Table: elastic constant C13, Debye temperature and bulk modulus of crystals that contain nitrogen

For 11 crystals that contain nitrogen, the elastic constant C13, Debye temperature and bulk modulus were calculated with MACE-MPA-0 using MACE 0.3.16. The results are tabulated below.

```
crystal    structure  C13 (GPa)  elastic Debye temperature (K)  bulk modulus (GPa)
AlGaInN3        P3m1      74.34                            543                 156
CdCN2           R-3m      77.15                            315                  90
Y3AlN4          R-3m      84.93                            549                 172
YSc2Ga2N5        R3m      88.10                            560                 179
Zr3HfN4       I4/mmm     139.54                            551                 258
Hf3TiCN3        I4mm     147.57                            576                 287
Zr4NbN5       I4/mmm     148.97                            572                 263
HfTaNbN3        I4mm     207.36                            455                 332
TiTaWN3          P-6     208.12                            359                 291
HfW2N3        I4/mmm     217.48                            378                 333
TiVMo2N4        P3m1     240.05                            757                 369
```

The highest elastic constant C13 in the table was found for TiVMo2N4, at 240.05 GPa. The lowest elastic constant C13 was that of AlGaInN3, at 74.34 GPa. In most cases, a crystal with a higher elastic constant C13 also showed a higher bulk modulus. One case ran the other way: CdCN2, with the higher elastic constant C13 (77.15 GPa against 74.34 GPa for AlGaInN3), had a bulk modulus of 90 GPa, lower than the 156 GPa of AlGaInN3. The mean elastic constant C13 was 198.58 GPa among the 3 crystals that contain titanium and 129.73 GPa among the rest.